**Computed density of states near the Fermi level, work function and mean nearest-neighbour distance of films with (11-20) faces that contain phosphorus**

This entry collects density of states near the Fermi level, work function and mean nearest-neighbour distance of 12 films with (11-20) faces that contain phosphorus, each obtained with PBEsol in Quantum ESPRESSO 7.5.

| crystal | crystal structure | film | DOS within 0.2 eV of the Fermi level (states/eV per atom) | work function (eV) | mean nearest-neighbour distance (Å) |
|---|---|---|---|---|---|
| ZnSiP2(11-20) | R3m | 5.7 Å | 0.39 | 5.493 | 2.2313 |
| CdSiP2(11-20) | R3m | 5.9 Å | 0.47 | 5.270 | 2.2834 |
| W3P2C(11-20) | – | 10 Å, C at the surface | 0.51 | 4.483 | 2.2754 |
| NiMoP2(11-20) | P6_3/mmc | 8.3 Å | 0.57 | 4.757 | 2.2586 |
| Nb2PC(11-20) | P6_3/mmc | 6.5 Å | 0.60 | 4.139 | 2.2193 |
| ZrMoP2(11-20) | P-6m2 | 9.9 Å | 0.62 | 4.006 | 2.4489 |
| NbP(11-20) | WC type | 6.6 Å | 0.64 | 4.110 | 2.4615 |
| WP(11-20) | WC type | 9.6 Å | 0.72 | 4.795 | 2.4198 |
| In2AsP(11-20) | R-3m | 5.9 Å | 0.77 | 4.631 | 2.7062 |
| W3P2N(11-20) | – | 10 Å, N at the surface | 0.78 | 4.303 | 2.2709 |
| MoP(11-20) | WC type | 9.6 Å | 0.90 | 4.612 | 2.4034 |
| Co2PBr(11-20) | P-6m2 | 6.4 Å | 0.93 | 5.005 | 2.1937 |

In this set, work functions and densities of states near the Fermi level vary without any clear connection.